## Table of density of states near the Fermi level, density and lattice parameter c: crystals of the NiAs type

The density of states near the Fermi level, density and lattice parameter c of 14 crystals of the NiAs type were computed with VASP, using r2SCAN+rVV10, and are shown in the following table.

```
crystal  DOS within 0.2 eV of the Fermi level (states/eV per atom)  density (g/cm³)  c (Å)
SnS                                                            0.2              5.1   7.31
GeTe                                                           0.1              6.2   7.27
GeS                                                            0.1              4.4   6.72
TaP                                                            0.4             11.3   6.68
NbN                                                            0.3              8.0   5.88
RhPb                                                           0.4             12.6   5.79
TcN                                                            0.6              9.7   5.69
IrPb                                                           0.4             15.9   5.65
ZrN                                                            0.3              7.0   5.64
PdPb                                                           0.5             11.9   5.55
PtPb                                                           0.5             15.1   5.51
BS                                                             0.2              3.3   5.41
NiTe                                                           0.6              8.6   5.27
NiBi                                                           0.6             11.7   5.22
```

- On the whole, a higher density goes together with a higher density of states near the Fermi level in this table.
- One exception is RhPb. Its density is higher than that of NiTe (12.6 g/cm³ against 8.6 g/cm³), and still its density of states near the Fermi level, at 0.4 states/eV per atom, is lower than that of NiTe, at 0.6 states/eV per atom.
- Another such case is IrPb compared with TcN. The density of IrPb, 15.9 g/cm³, is higher than the 9.7 g/cm³ found for TcN, yet the density of states near the Fermi level of IrPb (0.4 states/eV per atom) is lower than that of TcN (0.6 states/eV per atom).
- The 3 crystals that contain sulfur have a mean density of 4.3 g/cm³. For the others, the mean is 10.7 g/cm³.